# Distance to the site's neighbours, change in volume per atom and substitution energy in point defects in crystals that contain silicon, calculated values

The table lists distance to the site's neighbours, change in volume per atom and substitution energy for 13 point defects in crystals that contain silicon. All values were calculated with SevenNet-l3i5 in SevenNet 0.13.0.

| crystal | crystal structure | defect | mean distance to neighbours (Å) | change in volume (%) | substitution energy (eV) |
|---|---|---|---|---|---|
| Co3NiSi8 | Pmmm | Cu-doped, cell of 24 atoms | 2.41 | 1.8 | 2.381 |
| MnCo2Si | Heusler | Hg-doped, cell of 32 atoms | 2.60 | 2.5 | 3.084 |
| SiGe5N8 | Pm | Ga-doped, cell of 28 atoms | 1.92 | 1.5 | 0.698 |
| CoNi3Si8 | P4/mmm | Fe-doped, cell of 48 atoms | 2.34 | -0.4 | -0.629 |
| TiSi2 | Fddd | In-doped, +2.4% biaxial strain in the (001) plane, cell of 36 atoms | 2.81 | 1.2 | 1.318 |
| Si3Ge2 | C2/m | In-doped, cell of 30 atoms | 2.59 | 1.8 | 0.746 |
| Si3N4 | I-43d | O-doped, cell of 28 atoms | 1.83 | 0.1 | -0.595 |
| Ni2MoSi3 | R3m | Ga-doped, cell of 24 atoms | 2.40 | 1.1 | 0.201 |
| TiSiO4 | C2 | Al-doped, cell of 36 atoms | 1.75 | 1.7 | 1.308 |
| SiGe3C | R3m | Al-doped, cell of 40 atoms | 2.45 | 0.0 | -0.119 |
| SiC | zinc blende | N-doped, cell of 32 atoms | 1.91 | -0.5 | -1.113 |
| Si7Ge3 | Cm | Al-doped, cell of 30 atoms | 2.47 | 0.8 | 0.267 |
| MoSi2 | I4/mmm | Ge-doped, cell of 27 atoms | 2.65 | 0.8 | 0.750 |

A larger change in volume per atom mostly goes with a higher substitution energy in this table. In-doped Si3Ge2 goes against this: its change in volume per atom is larger than that of In-doped TiSi2 (1.8 % against 1.2 %), yet its substitution energy is lower (0.746 eV against 1.318 eV).

The 3 crystals that contain cobalt have a mean substitution energy of 1.612 eV. The others have a mean substitution energy of 0.346 eV. Substitution energy ranges from -1.113 eV for N-doped SiC to 3.084 eV for Hg-doped MnCo2Si.

The defects are neutral. Their energies are for atoms exchanged with the pure elements.